### Band gap, electron affinity and ionisation energy of films that contain selenium

The table lists the band gap, electron affinity and ionisation energy of 8 films that contain selenium, calculated with PBEsol+D3(BJ) in VASP. Before the calculations, each structure was relaxed using PBE.

| crystal | crystal structure | film | band gap (eV) | electron affinity (eV) | ionisation energy (eV) |
|---|---|---|---|---|---|
| Ga2SeS2(100) | Imm2 | 7.5 Å | 2.18 | 3.98 | 6.162 |
| MgZnSe2(11-20) | P3m1 | 8.3 Å | 2.29 | 3.77 | 6.067 |
| Cd2SeS(11-20) | P3m1 | 4.3 Å | 2.23 | 3.83 | 6.061 |
| Mg6Te2SeS3(10-10) | P31m | 19.2 Å | 2.25 | 3.65 | 5.894 |
| Zn2SeS(10-10) | P6_3mc | 10.3 Å | 1.52 | 4.09 | 5.609 |
| MgHg2Te2Se(100) | I-4m2 | 6.9 Å | 0.81 | 4.43 | 5.242 |
| Hg5Te3Se2(11-20) | R3m | 9.2 Å | 0.63 | 4.54 | 5.164 |
| Ca2TeSe(11-20) | R-3m | 8.7 Å | 1.81 | 2.72 | 4.530 |

- MgZnSe2(11-20) has the largest band gap in the table, 2.29 eV, and Hg5Te3Se2(11-20) has the smallest band gap, 0.63 eV.
- The electron affinity and the band gap tend to move in opposite directions: a larger electron affinity usually comes with a smaller band gap.
- MgZnSe2(11-20) and Ca2TeSe(11-20) run counter to this tendency. The electron affinity of MgZnSe2(11-20) (3.77 eV) exceeds that of Ca2TeSe(11-20) (2.72 eV), whereas the band gap of MgZnSe2(11-20) (2.29 eV) is larger than that of Ca2TeSe(11-20) (1.81 eV).
- Averaged over the 4 crystals that contain tellurium, the band gap is 1.38 eV. For the rest it is 2.06 eV.